# The outward shift of the neighbours and defect formation energy of point defects in crystals that contain nitrogen

Listed are 8 point defects in crystals that contain nitrogen with their outward shift of the neighbours and defect formation energy, each calculated with LDA in SIESTA 5.4.2.

```
crystal    crystal structure                                                                              defect  mean outward shift of neighbours (Å)  defect formation energy (eV)
InN                rock salt                                                        In vacancy, cell of 31 atoms                                 0.154                          4.24
ZrIN                    R-3m                                                         N vacancy, cell of 23 atoms                                 0.051                          3.91
Li3N                  P6/mmm  Li vacancy (2-fold site), +1% biaxial strain in the (0001) plane, cell of 31 atoms                                 0.046                          3.26
Cu3N               ReO3 type                                                        Cu vacancy, cell of 31 atoms                                 0.009                          1.03
SiGe5N8                 R-3m                                          N vacancy (next to 4 Ge), cell of 27 atoms                                -0.030                          3.39
Al4In2P5N                 Cm                                    P-on-Al antisite (site 3 of 4), cell of 24 atoms                                -0.043                          2.31
Si3N4                  I-43d                                                         N vacancy, cell of 27 atoms                                -0.075                          6.21
Li4IN                   R-3m                                                         I vacancy, cell of 23 atoms                                -0.104                          4.00
```

No clear relation between defect formation energy and outward shift of the neighbours emerges from the table. The outward shift of the neighbours of the In vacancy in InN, 0.154 Å, is the largest in the table, and that of the I vacancy in Li4IN, -0.104 Å, is the smallest. The defects carry no charge, and their energies assume exchange of atoms with the pure elements.